Table contents: density, mean nearest-neighbour distance and formation energy of 10 crystals that contain lanthanum, from PBEsol calculations performed with Quantum ESPRESSO.

```json
[
  {"crystal": "KLaHf2O6 (Pmm2)", "density (g/cm³)": 7.617, "mean nearest-neighbour distance (Å)": 2.178, "formation energy (eV/atom)": -3.3768},
  {"crystal": "KLaZrSnO6 (I-4)", "density (g/cm³)": 5.976, "mean nearest-neighbour distance (Å)": 2.173, "formation energy (eV/atom)": -2.7204},
  {"crystal": "LaRu3SiGe (P-6c2)", "density (g/cm³)": 9.014, "mean nearest-neighbour distance (Å)": 2.574, "formation energy (eV/atom)": -0.5385},
  {"crystal": "LaScSi2O7 (C2)", "density (g/cm³)": 4.197, "mean nearest-neighbour distance (Å)": 1.736, "formation energy (eV/atom)": -3.2612},
  {"crystal": "La2GePbO6 (P4/mmm)", "density (g/cm³)": 7.652, "mean nearest-neighbour distance (Å)": 2.155, "formation energy (eV/atom)": -1.9489},
  {"crystal": "La2CuAgSe4 (Pma2)", "density (g/cm³)": 6.784, "mean nearest-neighbour distance (Å)": 2.602, "formation energy (eV/atom)": -1.2991},
  {"crystal": "K3La2YTe6 (C2/m)", "density (g/cm³)": 4.747, "mean nearest-neighbour distance (Å)": 3.200, "formation energy (eV/atom)": -1.4246},
  {"crystal": "La2CuAuSe4 (Pma2)", "density (g/cm³)": 7.600, "mean nearest-neighbour distance (Å)": 2.599, "formation energy (eV/atom)": -1.2970},
  {"crystal": "LaIn3 (Cu3Au type)", "density (g/cm³)": 7.713, "mean nearest-neighbour distance (Å)": 3.326, "formation energy (eV/atom)": -0.5259},
  {"crystal": "LaIrSi3 (I4mm)", "density (g/cm³)": 7.763, "mean nearest-neighbour distance (Å)": 2.525, "formation energy (eV/atom)": -0.9107}
]
```

A higher formation energy is mostly accompanied by a larger mean nearest-neighbour distance. LaRu3SiGe deviates from this trend: its formation energy (−0.5385 eV/atom) exceeds that of K3La2YTe6 (−1.4246 eV/atom), yet its mean nearest-neighbour distance (2.574 Å) is smaller than that of K3La2YTe6 (3.200 Å).